Calculated volume per atom and minimum direct gap of crystals that contain gallium

Each row of the table is one of 7 crystals that contain gallium. The volume per atom and minimum direct gap are given for each. The calculations used r2SCAN+D4 and were run in the unnamed code.

| crystal | volume per atom (Å³) | minimum direct gap (eV) |
|---|---|---|
| GaIn3As4 (Pmm2) | 26.672 | 0.236 |
| Ga4SbAs3 (Cm) | 23.904 | 0.518 |
| Ga2In3As2P3 (R3m) | 24.316 | 0.550 |
| GaInN2 (P-4m2) | 13.243 | 0.682 |
| GaIn3P4 (Pmm2) | 24.040 | 1.240 |
| GaCuO2 (R-3m) | 10.782 | 2.246 |
| GaAlP2 (R3m) | 20.206 | 2.345 |

- Which crystal has the largest minimum direct gap? It is GaAlP2, at 2.345 eV. The smallest belongs to GaIn3As4, at 0.236 eV.
- A rough rule holds in this set. A larger minimum direct gap tends to come with a smaller volume per atom. Treat it as a tendency only.
- Not every pair follows the trend. For Ga2In3As2P3 the minimum direct gap is 0.550 eV and the volume per atom is 24.316 Å³. For Ga4SbAs3 they are 0.518 eV and 23.904 Å³. So Ga2In3As2P3 has the larger minimum direct gap, but its volume per atom is larger.
- Now group the crystals. Take the 3 that contain arsenic. Their minimum direct gap averages 0.435 eV. For the rest, the average is 1.628 eV.